For 8 crystals of the NiAs type, we calculated the densities of states near the Fermi level with PBEsol, using GPAW, and collect the results here. The structures had been relaxed beforehand with r2SCAN. Unlike the other columns, the mean atomic mass follows directly from the formula.

```
crystal  DOS within 0.2 eV of the Fermi level (states/eV per atom)  mean atomic mass (u)
PtSi                                                          0.36                111.58
NbTe                                                          0.50                110.25
WP                                                            0.37                107.41
TaN                                                           0.17                 97.48
GeSn                                                          0.52                 95.67
ScTe                                                          0.80                 86.28
NbS                                                           0.67                 62.48
NbN                                                           0.21                 53.46
```

The highest density of states near the Fermi level in the table belongs to ScTe (0.80 states/eV per atom), the lowest to TaN (0.17 states/eV per atom). No clear link between mean atomic mass and density of states near the Fermi level appears in these data. With almost equal mean atomic masses, 97.48 u for TaN and 95.67 u for GeSn, the two still differ clearly in density of states near the Fermi level: 0.17 states/eV per atom against 0.52 states/eV per atom.